**Results for crystals that contain tellurium: effective hole mass and band gap**

The following table holds results for 19 crystals that contain tellurium, namely their effective hole mass and band gap. These were computed with LDA in GPAW 26.7.0. The calculations start from structures that were relaxed earlier with r2SCAN. The mean atomic mass is taken from the formula of each crystal and does not come from the calculations.

\begin{tabular}{lrrrr}
\hline
crystal & structure & mean atomic mass (u) & hole mass (mₑ) & band gap (eV) \\
\hline
RbKTe3 & Cmc2\_1 & 101.5 & 0.81 & 0.6 \\
Pb6Te3SeS2 & Cm & 147.4 & 0.17 & 0.5 \\
SrMgTe2 & R-3m & 91.8 & 0.29 & 1.6 \\
Be5CdTe6 & P31m & 76.9 & 0.32 & 2.3 \\
GaInTeSe & Ima2 & 97.8 & 0.30 & 0.4 \\
AlInCdTe4 & I-4 & 109.2 & 0.25 & 1.2 \\
ZnBeTe2 & Pmc2\_1 & 82.4 & 0.31 & 1.8 \\
Zn2CdTe3 & Cmc2\_1 & 104.3 & 0.18 & 0.8 \\
AlTlCdTe4 & I-4 & 122.0 & 0.18 & 0.5 \\
Ge3Sb2Te3SeS2 & Cm & 89.8 & 0.39 & 0.4 \\
MgSn2TeO6 & Fm-3m & 48.5 & 0.55 & 2.1 \\
MgPbTeSe & R3m & 109.5 & 0.25 & 0.4 \\
AlInHgTe2S2 & C2 & 94.5 & 0.26 & 0.7 \\
Ga2TeS2 & I4\_1md & 66.2 & 1.53 & 2.0 \\
ZnCd3Te4 & Pm & 114.1 & 0.14 & 0.5 \\
Mg3Zn2CdTe6 & Cm & 90.1 & 0.32 & 1.4 \\
Ge3Sb2Te3Se3 & Cm & 98.3 & 0.27 & 0.4 \\
AlGaAg2Te4 & I-4 & 102.9 & 0.14 & 0.5 \\
ScAlCdTe4 & I-4 & 99.2 & 1.01 & 1.1 \\
\hline
\end{tabular}

The crystals RbKTe3 and AlGaAg2Te4 have nearly the same mean atomic mass, 101.5 u and 102.9 u, but clearly different values of the effective hole mass, 0.81 mₑ and 0.14 mₑ. The effective hole mass mostly runs against the mean atomic mass, so that a higher mean atomic mass tends to come with a smaller effective hole mass. This does not hold for ScAlCdTe4 and ZnBeTe2. Although ScAlCdTe4 has the higher mean atomic mass of the two (99.2 u against 82.4 u), its effective hole mass is larger, at 1.01 mₑ against 0.31 mₑ.